# Poisson's ratio, elastic constant C12 and elastic constant C33 across a set of crystals of space group P4/mmm

Using VASP 6.6.1 with PBE, I calculated the Poisson's ratio, elastic constant C12 and elastic constant C33 of 12 crystals of space group P4/mmm, as listed below. The mean atomic mass was not a result of the calculations but followed from the formula.

```
crystal,Poisson's ratio,C12 (GPa),mean atomic mass (u),C33 (GPa)
TaNbSi2,0.320,182,82.5,371
La2AlRuO6,0.330,168,50.2,375
TiRu2Mo,0.315,134,86.5,338
HfAl2GeO6,0.255,129,40.1,342
CoPt,0.287,97,127.0,306
GaPb2SbO6,0.286,94,70.2,218
TiAlCo2,0.277,88,48.2,252
GeSnSeS,0.253,56,75.6,144
AlSnAsSe,0.254,54,74.9,146
MgSnSe2,0.260,48,75.2,118
RbKIBr,0.274,11,82.8,24
LiHgO,0.314,9,74.5,232
```

Of all the crystals in the table, La2AlRuO6 came out with the highest Poisson's ratio, 0.330, while GeSnSeS came out with the lowest Poisson's ratio, 0.253. Crystals with a higher Poisson's ratio mostly had a higher elastic constant C33 as well. One exception was GaPb2SbO6: its Poisson's ratio was higher than that of HfAl2GeO6 (0.286 against 0.255), yet its elastic constant C33 was lower (218 GPa against 342 GPa). Another exception was RbKIBr. Its Poisson's ratio of 0.274 was higher than the 0.254 of AlSnAsSe, but its elastic constant C33, 24 GPa, was lower than the 146 GPa of AlSnAsSe.